## Computed lattice parameter a and c/a ratio for crystals of space group P-3m1

Calculations with the unnamed plane-wave code at the PBE+D3(BJ) level yielded the lattice parameter a and c/a ratio reported below for 6 crystals of space group P-3m1. The mean atomic mass is not a calculated result but follows directly from the chemical formula.

| crystal | a (Å) | mean atomic mass (u) | c/a |
|---|---|---|---|
| GeSb4Te7 | 4.257 | 121.07 | 5.50 |
| BiTe | 4.422 | 168.29 | 5.41 |
| Ge2Sb2Te5 | 4.234 | 114.09 | 4.12 |
| Sr2C | 4.100 | 62.42 | 1.58 |
| W2C | 3.035 | 126.56 | 1.53 |
| PtTe2 | 4.052 | 150.09 | 1.26 |

The lattice parameter a ranges from 3.035 Å for W2C to 4.422 Å for BiTe. A larger lattice parameter a is mostly found in crystals whose c/a ratio is also larger. For GeSb4Te7 and BiTe the tendency does not hold. With 5.50, the c/a ratio of GeSb4Te7 is larger than the 5.41 of BiTe, yet its lattice parameter a, 4.257 Å, is smaller than 4.422 Å.